### A look at crystals of space group P-62m through their formation energy and volume per atom

None of the numbers in this table were measured. They are the formation energy and volume per atom of 11 crystals of space group P-62m, computed with PBEsol in VASP.

| crystal | formation energy (eV/atom) | volume per atom (Å³) |
|---|---|---|
| Na5Mg | 0.06 | 32.421 |
| Zr3Au4Pb2 | −0.30 | 19.974 |
| Zr6Ga2Ni | −0.44 | 19.279 |
| Nb3Au2TeS6 | −0.88 | 18.527 |
| Li18SbAs5 | −0.70 | 16.289 |
| Au6Si2B | 0.23 | 16.146 |
| ScFeGe | −0.61 | 15.261 |
| Pd2As | −0.38 | 15.248 |
| Ti2P | −1.16 | 14.337 |
| MgBe9Ga2 | 0.33 | 11.082 |
| TaFeB | −0.69 | 10.669 |

There is no evident pattern connecting the formation energy with the volume per atom among these crystals. Of all the crystals in the table, Na5Mg has the largest volume per atom, at 32.421 Å³, and TaFeB has the smallest, at 10.669 Å³.